Crystals that contain iron: net spin moment per atom, density and mean nearest-neighbour distance

This table contains calculated values of the net spin moment per atom, density and mean nearest-neighbour distance for 10 crystals that contain iron. The calculations were made with PBE in VASP 6.6.1. The mean atomic mass is not a calculated result but follows from the formula. Whether all of these crystals can be made is not shown by calculations of this kind. Some of them exist only on paper.

| crystal | structure | net moment per atom (μB) | density (g/cm³) | mean nearest-neighbour distance (Å) | mean atomic mass (u) |
|---|---|---|---|---|---|
| BaCaFe2O6 | P4/mmm | 0.728 | 5.48 | 2.0767 | 38.5 |
| Fe2BiSbO6 | Cm | 0.993 | 6.20 | 1.9635 | 53.8 |
| YZrFe2Co2 | Imm2 | 0.808 | 7.60 | 2.6130 | 68.3 |
| FeRuSb4 | P2/m | 0.129 | 8.42 | 2.5897 | 107.3 |
| FeBrCl | P4/nmm | 1.333 | 4.28 | 2.7701 | 57.1 |
| La3FeO6 | P3m1 | 0.500 | 6.25 | 2.2887 | 56.9 |
| Fe2CoNi2Pd2Pt | Pmmm | 1.278 | 11.10 | 2.5915 | 87.0 |
| FeO | rock salt | 2.000 | 5.96 | 2.1548 | 35.9 |
| ZnFe6Ge | P2/m | 1.730 | 8.00 | 2.4694 | 59.1 |
| FeNi9Pt2 | P4/mmm | 0.793 | 11.38 | 2.5257 | 81.2 |

A tendency is seen for the mean nearest-neighbour distance to be larger in crystals whose mean atomic mass is higher. An exception is FeRuSb4: its mean atomic mass is higher than that of FeBrCl (107.3 u against 57.1 u), yet its mean nearest-neighbour distance is smaller (2.5897 Å against 2.7701 Å).